This memo collects calculated lattice parameter a and band gap for 13 crystals of space group Fm-3m that contain oxygen. The calculations were run with PBEsol in the unnamed plane-wave code. No calculation was needed for the mean atomic mass, since it follows from the formula.

```
crystal    a (Å)  band gap (eV)  mean atomic mass (u)
SrCaNb2O6  8.001           0.00                  41.0
K2TaNbO6   7.972           1.80                  44.8
Nd2AlFeO6  7.445           0.00                  46.7
Sr2ZrGeO6  7.907           4.30                  43.5
Pr2TiNiO6  7.664           0.00                  48.4
Sr2CdWO6   8.200           2.93                  56.7
ScNbPb2O6  8.096           2.52                  64.8
La2TiCoO6  7.689           0.00                  48.1
KBaTa2O6   8.057           0.00                  63.4
Sr2TiGeO6  7.688           2.83                  39.2
LiOsSi2O6  7.534           0.00                  34.9
Ba2ScRuO6  8.081           0.00                  51.7
ZrHfPb2O6  8.260           2.36                  78.0
```

- In most cases, a larger lattice parameter a goes together with a higher mean atomic mass.
- Comparing SrCaNb2O6 with Pr2TiNiO6 shows an exception. The lattice parameter a of SrCaNb2O6 is larger (8.001 Å against 7.664 Å), while its mean atomic mass is lower (41.0 u against 48.4 u).
- Sr2TiGeO6 and Nd2AlFeO6 likewise go against the tendency. With a lattice parameter a of 7.688 Å, Sr2TiGeO6 is above Nd2AlFeO6 at 7.445 Å. Even so, the mean atomic mass of Sr2TiGeO6 is lower: 39.2 u against 46.7 u.
- At the upper end of the lattice parameter a values is ZrHfPb2O6, with 8.260 Å. At the lower end is Nd2AlFeO6, with 7.445 Å.

Not all of these crystals are known to be makeable. Some exist only on paper, and calculations of this kind do not settle the question.